### Lattice parameter c and band gap for a set of crystals of space group R-3 that contain oxygen

With optPBE-vdW in VASP 6.6.1, the lattice parameter c and band gap were calculated for 7 crystals of space group R-3 that contain oxygen. The table collects the results.

```
crystal,c (Å),band gap (eV)
Ba2LaRuO6,14.7562,0.3
Ba2ScBiO6,14.6551,1.6
Ca2ScBiO6,14.2402,2.0
ZnGeO3,14.0702,2.1
CaLa2MnO6,13.5845,1.9
La2MnZnO6,13.3499,1.7
La2MnNiO6,13.2604,0.6
```

The largest lattice parameter c in the table belongs to Ba2LaRuO6, at 14.7562 Å, and the smallest to La2MnNiO6, at 13.2604 Å. No clear connection between band gap and lattice parameter c can be seen in these data. For the crystals that contain manganese, 3 in number, the mean lattice parameter c is 13.3983 Å. The rest come to 14.4304 Å.